## Computed change in volume per atom, distance to the site's neighbours and substitution energy of carbon-doped crystals

Here are 12 carbon-doped crystals. For each one we give the change in volume per atom, distance to the site's neighbours and substitution energy, calculated with PBE in the unnamed code.

| crystal | crystal structure | defect | change in volume (%) | mean distance to neighbours (Å) | substitution energy (eV) |
|---|---|---|---|---|---|
| Y2ScAlN4 | R-3m | C-doped, cell of 32 atoms | 0.865 | 2.34 | 3.4 |
| Zr2Hf2N3 | R3m | C-doped, −0.8% biaxial strain in the (0001) plane, cell of 28 atoms | 0.185 | 2.29 | 1.5 |
| Zr3N4 | Fd-3m | C-doped, cell of 28 atoms | 0.652 | 2.24 | 3.7 |
| TaWN2 | Pmm2 | C-doped, cell of 24 atoms | 0.295 | 2.23 | 0.4 |
| InN | wurtzite | C-doped, cell of 36 atoms | 0.477 | 2.19 | 2.9 |
| TaW2Mo2N5 | P3m1 | C-doped, cell of 40 atoms | 0.037 | 2.18 | -0.5 |
| MoN | P6_3mc | C-doped, cell of 32 atoms | 0.178 | 2.17 | 0.8 |
| SiGe7 | P-43m | C-doped, cell of 64 atoms | -2.031 | 2.12 | 2.2 |
| AlGa3In2N6 | P3m1 | C-doped, cell of 36 atoms | 0.690 | 2.00 | 3.4 |
| Ga5InN6 | P3m1 | C-doped, cell of 36 atoms | 0.525 | 1.99 | 3.1 |
| GaN | zinc blende | C-doped, cell of 32 atoms | 0.678 | 1.97 | 3.2 |
| Si3Ge3N8 | P-6 | C-doped, cell of 42 atoms | 0.885 | 1.86 | 2.9 |

In most cases a larger change in volume per atom goes with a higher substitution energy. Compare C-doped Si3Ge3N8 with C-doped Zr3N4. The change in volume per atom is 0.885 % for C-doped Si3Ge3N8 and 0.652 % for C-doped Zr3N4. By the tendency, you would expect the opposite of what we find: the substitution energy of C-doped Si3Ge3N8 is lower, 2.9 eV against 3.7 eV. C-doped TaWN2 against C-doped SiGe7 breaks the tendency too. The change in volume per atom is 0.295 % for C-doped TaWN2 and -2.031 % for C-doped SiGe7, so C-doped TaWN2 has the larger change in volume per atom. Even so, C-doped TaWN2 has the lower substitution energy, with 0.4 eV against 2.2 eV. The 3 crystals that contain gallium have a mean substitution energy of 3.2 eV. For the others the mean is 1.9 eV. The highest substitution energy belongs to C-doped Zr3N4 (3.7 eV). The lowest substitution energy belongs to C-doped TaW2Mo2N5 (-0.5 eV). A note on the defects: they carry no charge, and their energies assume atoms are exchanged with the pure elements.